Crystals that contain iron, calculated maximum instantaneous d-shell moment, quasiparticle mass enhancement and Sommerfeld coefficient

This table holds calculated maximum instantaneous d-shell moment, quasiparticle mass enhancement and Sommerfeld coefficient for 13 crystals that contain iron. The method was PBEsol+DMFT, and the program was w2dynamics 1.1.5 on the bands of Quantum ESPRESSO 7.5. Geometry relaxation was done separately, using r2SCAN. DMFT describes the paramagnet at 600 K. The mean atomic mass is not a calculated result. It follows from the formula.

| crystal | structure | max. instantaneous moment of a d shell (μB) | mean atomic mass (u) | mass enhancement | Sommerfeld coefficient γ (mJ/(K²·mol of atoms)) |
|---|---|---|---|---|---|
| Sc2Al4FeGe2 | I4/mmm | 1.6 | 44 | 1.11 | 1.2 |
| FeSi2 | fluorite | 1.6 | 37 | 1.33 | 3.3 |
| Fe2S3 | R-3c | 1.7 | 42 | 1.44 | 1.4 |
| Al8FeRuOs2 | Pm | 1.8 | 63 | 1.47 | 1.7 |
| Fe2Se3 | R-3c | 1.8 | 70 | 1.66 | 1.9 |
| Fe4C3O | R-3m | 2.1 | 34 | 2.57 | 9.1 |
| ScFeCo | Imma | 2.1 | 53 | 2.45 | 12.2 |
| FeSb | P6/mmm | 2.2 | 89 | 3.46 | 20.6 |
| FeGePb | Pbcm | 2.3 | 112 | 4.05 | 18.9 |
| Fe7Co | Fm-3m | 2.3 | 56 | 3.75 | 20.1 |
| Fe7Cu | Fm-3m | 2.4 | 57 | 4.79 | 30.7 |
| FeRu5Sn6 | C2/m | 2.8 | 106 | 1.87 | 2.4 |
| Ba2FeBiO6 | Fm-3m | 3.5 | 64 | 1.66 | 0.4 |

The quasiparticle mass enhancement is largest for Fe7Cu and smallest for Sc2Al4FeGe2. The two values are 4.79 and 1.11. A larger Sommerfeld coefficient usually goes with a larger quasiparticle mass enhancement in this table. The trend fails for FeSi2 against Ba2FeBiO6. Sommerfeld coefficient: 3.3 mJ/(K²·mol of atoms) and 0.4 mJ/(K²·mol of atoms). Quasiparticle mass enhancement: 1.33 and 1.66. The quasiparticle mass enhancement of FeSi2 is smaller despite the larger Sommerfeld coefficient.